**Computed density of states near the Fermi level and work function for films with (10-10) faces**

For 10 films with (10-10) faces, I calculated the density of states near the Fermi level and work function with PBEsol as implemented in SIESTA. The results are collected in the following table. Prior to these calculations, the crystal structures were relaxed with PBE.

| crystal | crystal structure | film | DOS within 0.2 eV of the Fermi level (states/eV per atom) | work function (eV) |
|---|---|---|---|---|
| NiPdSi(10-10) | P-62m | 21.3 Å | 0.286 | 4.7 |
| AgAu(10-10) | R-3m | 4.2 Å | 0.312 | 4.8 |
| AlCu(10-10) | R-3m | 6.4 Å | 0.314 | 4.3 |
| ZrN(10-10) | NiAs type | 11.1 Å | 0.382 | 2.7 |
| Ba3Al3SiGe2(10-10) | R32 | 6.6 Å | 0.383 | 2.8 |
| CrSb(10-10) | NiAs type | 7.0 Å | 0.421 | 4.8 |
| Al(10-10) | P6_3/mmc | 9.9 Å | 0.436 | 3.9 |
| TiS(10-10) | NiAs type | 11.3 Å | 0.871 | 4.0 |
| Ni3W2Si(10-10) | P6_3/mmc | 12.3 Å | 1.127 | 4.4 |
| ReMo(10-10) | R-3m | 5.6 Å | 1.279 | 4.2 |

The density of states near the Fermi level and the work function do not appear to be related in any clear way here.